**Calculated Young's modulus and elastic constant C33 for crystals that contain zirconium**

Below are calculated values of the Young's modulus and elastic constant C33 for 16 crystals that contain zirconium. The method throughout was SevenNet-l3i5, run in SevenNet.

| crystal | Young's modulus (GPa) | C33 (GPa) |
|---|---|---|
| ZrHf2TaN4 (I-4m2) | 264 | 504 |
| Zr2HfCN2 (I4mm) | 341 | 458 |
| ZrHfTiN3 (P3m1) | 320 | 407 |
| ZrHfNbN3 (I4mm) | 281 | 401 |
| Zr4HfO10 (R-3m) | 254 | 319 |
| ZrFeP (P-62m) | 180 | 311 |
| Zr2SnPbO6 (P4/mmm) | 178 | 293 |
| Sr2ZrSnO6 (P4/mmm) | 217 | 292 |
| ZrGe2SnO6 (P4/mmm) | 149 | 286 |
| ZrCr3N4 (R-3m) | 202 | 279 |
| ZrNiP (P-62m) | 129 | 256 |
| ZrNbC (P3m1) | 168 | 246 |
| Zr3Co3Si2Ge (P-6) | 156 | 242 |
| Sr3ZrRuO7 (I4mm) | 168 | 238 |
| ZrO2 (P4_2/nmc) | 118 | 230 |
| CaZrPd2Sn2 (R3m) | 62 | 100 |

Young's modulus runs from 62 GPa for CaZrPd2Sn2 up to 341 GPa for Zr2HfCN2. On the whole, crystals with a higher elastic constant C33 also have a higher Young's modulus. The tendency is not without exceptions. ZrNiP goes against this: its elastic constant C33 is higher than that of Sr3ZrRuO7 (256 GPa against 238 GPa), yet its Young's modulus is lower (129 GPa against 168 GPa). ZrGe2SnO6 and ZrNbC also break the pattern. Although ZrGe2SnO6 has a higher elastic constant C33 than ZrNbC (286 GPa and 246 GPa respectively), its Young's modulus is lower: 149 GPa, compared with 168 GPa.

A caution: some of these crystals exist only on paper, and calculations like these cannot show whether they can be made.